## Computed volume per atom, minimum optical phonon frequency, elastic constant C11 and elastic constant C12 of crystals that contain magnesium

For 9 crystals that contain magnesium, the volume per atom, minimum optical phonon frequency, elastic constant C11 and elastic constant C12 were calculated with PET-OMat-S using UPET 0.3.1, and the results are collected in the table.

```
crystal,structure,volume per atom (Å³),min. optical phonon at Γ (cm⁻¹),C11 (GPa),C12 (GPa)
CaMgFe4O8,R3m,11.79,119.3,246.9,101
LaMgBN,P4/nmm,15.86,85.8,139.9,91
MgCoO3,cubic perovskite,10.05,-228.9,88.4,132
MgSc4MnSe8,F-43m,25.06,63.2,75.2,48
MgCdHgS3,P3m1,25.36,29.6,81.5,41
MgCdCu2O4,P3m1,12.99,27.4,141.0,92
Mg2Pt,antifluorite,20.67,187.9,104.9,59
MgCuSb,half-Heusler,20.18,156.2,103.6,48
MgZn2Cu,Heusler,14.83,119.9,74.7,77
```

On the whole, the volume per atom was smaller where the elastic constant C12 was higher, although the tendency was not strict. LaMgBN did not follow this tendency. Its elastic constant C12 was higher than that of MgZn2Cu (91 GPa against 77 GPa), yet its volume per atom was larger, at 15.86 Å³ against 14.83 Å³.

A negative number in the phonon table denoted an imaginary frequency. We read each such case as a sign that the structure was unstable in this form. These calculations did not show whether all of these crystals can be made, and some of them exist only on paper.